**Data brief: lattice parameter c, lattice parameter b, band gap and formation energy of crystals of space group P2_1/m that contain nitrogen**

This brief covers 6 crystals of space group P2_1/m that contain nitrogen. Their lattice parameter c, lattice parameter b, band gap and formation energy were calculated with LDA, run in CP2K.

| crystal | c (Å) | b (Å) | band gap (eV) | formation energy (eV/atom) |
|---|---|---|---|---|
| Ti3P2N2 | 7.27 | 4.4444 | 0.000 | −1.18 |
| Ge3P2N2 | 8.87 | 3.5478 | 0.339 | 0.03 |
| Si3P2N2 | 8.28 | 3.4417 | 0.000 | −0.55 |
| SiSn2N4 | 8.30 | 3.2028 | 1.573 | −0.43 |
| Ge2SnN4 | 8.24 | 3.1493 | 1.732 | −0.28 |
| Ge2SiN4 | 7.83 | 2.9894 | 3.467 | −0.81 |

Splitting the table, the 3 crystals that contain phosphorus give a mean band gap of 0.113 eV, and the rest give 2.257 eV. On the whole, the lattice parameter b falls as the band gap rises. Compare Ge3P2N2 with Si3P2N2: the band gap is 0.339 eV against 0.000 eV, so larger for Ge3P2N2, while the lattice parameter b of Ge3P2N2 is larger, 3.5478 Å against 3.4417 Å.